**Table of mean nearest-neighbour distances for crystals of space group I-43d**

The table below lists the mean nearest-neighbour distances of 18 crystals of space group I-43d, calculated with PBEsol in VASP 6.6.1. Mean atomic masses are also listed. They follow from the formula of each crystal rather than from the calculations.

| crystal | mean nearest-neighbour distance (Å) | mean atomic mass (u) |
|---|---|---|
| Si3As4 | 2.40 | 54.8 |
| Sn3N4 | 2.06 | 58.9 |
| Y3Au3Sb4 | 2.83 | 134.5 |
| Zr3As4 | 2.77 | 81.9 |
| Ba4As3 | 3.27 | 110.6 |
| In | 3.16 | 114.8 |
| Si3P4 | 2.27 | 29.7 |
| Ge3Sb4 | 2.84 | 100.7 |
| Lu2C3 | 1.77 | 77.2 |
| La3Pt3Bi4 | 2.91 | 183.8 |
| La3Pt3As4 | 2.75 | 130.2 |
| Ba4Bi3 | 3.52 | 168.0 |
| Sn | 3.21 | 118.7 |
| La4As3 | 3.01 | 111.5 |
| Al | 2.77 | 27.0 |
| La4Sb3 | 3.19 | 131.6 |
| Ga | 2.79 | 69.7 |
| Ba4Sb3 | 3.47 | 130.7 |

In general, the mean nearest-neighbour distance is larger where the mean atomic mass is higher. The trend does not hold for all pairs. The mean atomic mass of Y3Au3Sb4 is higher than that of Ba4As3 (134.5 u against 110.6 u), but its mean nearest-neighbour distance is smaller (2.83 Å against 3.27 Å). Another case of this kind concerns Lu2C3 and Al. The mean atomic mass of Lu2C3, at 77.2 u, is higher than the 27.0 u found for Al. Nevertheless, its mean nearest-neighbour distance is smaller, with 1.77 Å compared with 2.77 Å. Of all crystals listed, Ba4Bi3 shows the largest mean nearest-neighbour distance (3.52 Å). At the other end of the range stands Lu2C3, with 1.77 Å.